**Calculated effective electron mass and lattice parameter a for crystals of space group P-3m1 that contain tellurium**

Below are the effective electron mass and lattice parameter a of 9 crystals of space group P-3m1 that contain tellurium. The calculations used rev-vdW-DF2 as implemented in Quantum ESPRESSO.

```
crystal,electron mass (mₑ),a (Å)
Y2Ge2Te5,0.20,4.30
WMoTe4,0.49,3.55
Mg2Ga2Te2S3,0.28,3.96
Mg2In2Te2S3,0.30,4.07
Mg2Sc2Te2S3,1.87,4.01
GeBi4Te7,0.11,4.39
Ge2As2Te5,0.08,4.14
Ge2Bi2Te5,0.13,4.33
GeBi2Sb2Te7,0.13,4.35
```

The lattice parameter a ranges from 3.55 Å for WMoTe4 to 4.39 Å for GeBi4Te7. The lattice parameter a and the effective electron mass tend to move in opposite directions: a larger lattice parameter a usually comes with a smaller effective electron mass. The tendency does not hold for GeBi2Sb2Te7 and Ge2As2Te5. Although GeBi2Sb2Te7 has a larger lattice parameter a (4.35 Å against 4.14 Å), its effective electron mass of 0.13 mₑ is larger than the 0.08 mₑ of Ge2As2Te5. Averaged over the 5 crystals that contain germanium, the lattice parameter a is 4.30 Å. For the rest it is 3.90 Å.